# Crystals that contain scandium: band gap, volume per atom and density

The band gap, volume per atom and density given here for 8 crystals that contain scandium are computed values. They come from vdW-DF-cx calculations carried out with VASP. The mean atomic mass is derived from the formula of each crystal. It is not an output of the calculations.

| crystal | structure | band gap (eV) | mean atomic mass (u) | volume per atom (Å³) | density (g/cm³) |
|---|---|---|---|---|---|
| Sc2AlN3 | I4/mmm | 0.21 | 26 | 10.437 | 4.2 |
| Sc2Al2InN5 | C2/m | 1.75 | 33 | 10.441 | 5.2 |
| Sc4AlInN6 | Cmmm | 0.39 | 34 | 11.103 | 5.1 |
| Sc2InN3 | I4/mmm | 0.52 | 41 | 11.756 | 5.8 |
| ScZn2Au | Heusler | 0.00 | 93 | 15.897 | 9.7 |
| ScSe | NiAs type | 0.00 | 62 | 20.120 | 5.1 |
| ScAuSe2 | R-3m | 0.39 | 100 | 25.415 | 6.5 |
| ScBi | rock salt | 0.00 | 127 | 26.407 | 8.0 |

In this table, mean atomic mass and density mostly rise together. A few crystals may depart from this. The trend does not hold for ScSe and Sc2Al2InN5. ScSe has a higher mean atomic mass than Sc2Al2InN5 (62 u and 33 u). Its density of 5.1 g/cm³ is still lower than the 5.2 g/cm³ of Sc2Al2InN5. The mean density is 5.1 g/cm³ for the 4 crystals that contain nitrogen. It is 7.3 g/cm³ for all other crystals listed.